**Results for crystals of space group P4/mmm: density of states near the Fermi level, basal-plane product of resistivity and mean free path and Drude plasma energy**

We calculate density of states near the Fermi level, basal-plane product of resistivity and mean free path and Drude plasma energy for 8 crystals of space group P4/mmm with PBEsol, running FLEUR MaX-R8.1, and list the results below. The mean atomic mass is not a calculated result. It follows directly from the formula.

```
crystal,mean atomic mass (u),DOS within 0.2 eV of the Fermi level (states/eV per atom),basal-plane product of resistivity and mean free path (×10⁻¹⁶ Ω m²),Drude plasma energy (eV)
TiAl,37.4,0.894,8.1,4.93
TiGa,58.8,0.698,8.4,4.97
NiCu,61.1,1.457,5.8,5.87
ZnPd,85.9,0.214,14.9,7.26
TaAl,104.0,0.377,16.1,5.34
CuIr,127.9,1.497,4.1,7.52
PtRh,149.0,1.682,3.3,9.23
HgPd,153.5,0.257,14.9,6.63
```

The basal-plane product of resistivity and mean free path spans from 3.3 ×10⁻¹⁶ Ω m² for PtRh to 16.1 ×10⁻¹⁶ Ω m² for TaAl. The table shows the density of states near the Fermi level mostly running against the basal-plane product of resistivity and mean free path: larger basal-plane product of resistivity and mean free path, lower density of states near the Fermi level. Not every pair follows the pattern. For TaAl and ZnPd, the basal-plane products of resistivity and mean free path are 16.1 ×10⁻¹⁶ Ω m² and 14.9 ×10⁻¹⁶ Ω m², so TaAl has the larger basal-plane product of resistivity and mean free path, yet the densities of states near the Fermi level are 0.377 states/eV per atom and 0.214 states/eV per atom, and the density of states near the Fermi level of TaAl is the higher one.